# How films with (110) faces compare in minimum direct gap and electron affinity

Here we compare 9 films with (110) faces by their minimum direct gap and electron affinity. Every value comes from a PBE0@PBE calculation in GPAW. A prior relaxation with PBE fixes the crystal structures used here.

| crystal | crystal structure | film | minimum direct gap (eV) | electron affinity (eV) |
|---|---|---|---|---|
| HfSnS4(110) | I4_1/a | 6.6 Å | 1.5 | 5.0 |
| SnS2(110) | I-42d | 10.8 Å | 3.3 | 4.5 |
| ZnO(110) | zinc blende | 8.2 Å | 3.6 | 4.3 |
| CdS(110) | zinc blende | 18.8 Å | 2.9 | 4.2 |
| InAlN2(110) | I-42d | 10.1 Å | 2.9 | 3.8 |
| SiO2(110) | I-42d | 12.5 Å | 6.4 | 3.6 |
| MgZnO2(110) | P4/mmm | 4.3 Å | 4.7 | 2.8 |
| SiC(110) | zinc blende | 4.7 Å, H-capped | 4.5 | 1.8 |
| SrS(110) | rock salt | 12.9 Å | 3.9 | 1.4 |

Crystals with a larger minimum direct gap mostly have a smaller electron affinity. The trend does not hold for SiO2(110) and SrS(110). The minimum direct gap of SiO2(110) (6.4 eV) exceeds that of SrS(110) (3.9 eV), while the electron affinity of SiO2(110) (3.6 eV) is larger than the 1.4 eV of SrS(110). No crystal here has a minimum direct gap above that of SiO2(110), 6.4 eV, and none falls below that of HfSnS4(110), 1.5 eV.